Calculations with HSE06, carried out in the unnamed plane-wave code, give the gap between filled and empty levels, distance to the site's neighbours, change in volume per atom and maximum atomic spin moment of the 16 point defects in crystals that contain magnesium listed below.

```
crystal    crystal structure                      defect  gap between filled and empty levels (eV)  mean distance to neighbours (Å)  change in volume (%)  max. spin moment of an atom (μB)
MgAl2O4                 Cmcm  Co-doped, cell of 70 atoms                                     3.212                            1.985                  0.51                              3.11
MgO                rock salt  Pt-doped, cell of 54 atoms                                     3.049                            2.229                  1.48                              1.32
MgCN2               P6_3/mmc                     12.5% B                                     0.000                            1.321                  0.32                              0.20
MgTi2O5                 Cmcm   V-doped, cell of 48 atoms                                     3.434                            1.953                 −0.24                              0.79
Mg2VO3                  Immm   S-doped, cell of 36 atoms                                     3.171                            2.306                  4.49                              2.36
MgMoO4                  C2/m   P-doped, cell of 48 atoms                                     1.589                            2.242                  4.95                              0.41
MgHgS2                    Cm  Au-doped, cell of 32 atoms                                     0.885                            2.532                  0.10                              0.29
Mg2PN3                Cmc2_1                    12.5% Sb                                     1.398                            2.438                  5.03                              0.17
MgO2                    Pa-3  Bi-doped, cell of 48 atoms                                     2.820                            2.337                  3.98                              0.46
MgGeN2                Pna2_1  In-doped, cell of 32 atoms                                     0.630                            2.106                  2.88                              0.44
Mg2C            antifluorite  Co-doped, cell of 48 atoms                                     1.215                            2.310                 −0.69                              2.48
MgGeP2                 I-42d                      10% Ag                                     0.233                            2.501                 −0.40                              0.14
Mg2CdSe3                  Cc                    5.56% As                                     0.967                            2.650                  0.35                              0.44
Mg2AlAgS4              I-42m  Na-doped, cell of 40 atoms                                     0.094                            2.663                  1.11                              0.07
MgSe                wurtzite  Ag-doped, cell of 48 atoms                                     0.688                            2.632                  0.11                              0.34
Mg2InSbN4             Pmn2_1  Na-doped, cell of 64 atoms                                     1.231                            2.303                  0.99                              0.69
```

Of all the entries, V-doped MgTi2O5 reaches the largest gap between filled and empty levels and MgCN2 with 12.5% B the smallest gap between filled and empty levels, at 3.434 eV and 0.000 eV respectively. In most cases, a crystal with a larger maximum atomic spin moment also has a larger gap between filled and empty levels.

Compared with Mg2PN3 with 12.5% Sb, In-doped MgGeN2 has the larger maximum atomic spin moment (0.44 μB against 0.17 μB). Even so, its gap between filled and empty levels is smaller: 0.630 eV against 1.398 eV. The 6 crystals that contain oxygen have a mean gap between filled and empty levels of 2.879 eV, the others one of 0.734 eV.